This page gathers substitution energy and distance to the site's neighbours for 14 iodine-doped crystals that contain sulfur. None of these numbers are measured. They come from MACE-MPA-0+D3(BJ) calculations run in MACE.

```
crystal     crystal structure                            defect  substitution energy (eV)  mean distance to neighbours (Å)
Sn4Se3S5                   Cm         I-doped, cell of 24 atoms                     -0.30                            3.039
ZnHg3Se2S2               Pmm2         I-doped, cell of 32 atoms                     -0.24                            3.016
GaTlSeS                  P3m1         I-doped, cell of 32 atoms                      0.08                            2.768
In6TeSe3S2                  –  I-doped, sheet, cell of 36 atoms                      0.10                            3.002
Sn2SeS3                  P3m1         I-doped, cell of 24 atoms                      0.17                            3.047
WTeS                    P-6m2         I-doped, cell of 24 atoms                      0.29                            2.744
Ga2SeS                    R3m         I-doped, cell of 28 atoms                      0.33                            2.737
Ga4SeS3                  P3m1         I-doped, cell of 32 atoms                      0.37                            2.721
ZrHf3Se3S5                 Pm         I-doped, cell of 24 atoms                      0.51                            2.947
Al4TeSe2S                P3m1         I-doped, cell of 32 atoms                      0.52                            2.791
GeS2                 P4_2/nmc         I-doped, cell of 24 atoms                      0.58                            2.714
Al8Se7S                    Pm         I-doped, cell of 32 atoms                      0.60                            2.756
WSeS                        –  I-doped, sheet, cell of 36 atoms                      0.95                            2.732
MoS2                      R3m         I-doped, cell of 48 atoms                      1.51                            2.718
```

I-doped MoS2 comes out on top in substitution energy, at 1.51 eV, while I-doped Sn4Se3S5 sits at the bottom with -0.30 eV. If you compare pairs of crystals, the one with the higher substitution energy mostly has the smaller distance to the site's neighbours. The tendency does not hold for I-doped Al8Se7S and I-doped Ga4SeS3. The substitution energy of I-doped Al8Se7S is 0.60 eV and that of I-doped Ga4SeS3 is 0.37 eV, but the distance to the site's neighbours of I-doped Al8Se7S (2.756 Å) is larger than that of I-doped Ga4SeS3 (2.721 Å). We see the same kind of exception with I-doped ZrHf3Se3S5 and I-doped WTeS. With 0.51 eV, I-doped ZrHf3Se3S5 has a higher substitution energy than I-doped WTeS at 0.29 eV, but I-doped ZrHf3Se3S5 has a distance to the site's neighbours of 2.947 Å, which is larger than the 2.744 Å found for I-doped WTeS. Averaged over the 11 crystals that contain selenium, the substitution energy is 0.28 eV, compared with 0.79 eV for the rest.

We consider neutral defects only, with energies for atoms exchanged with the pure elements.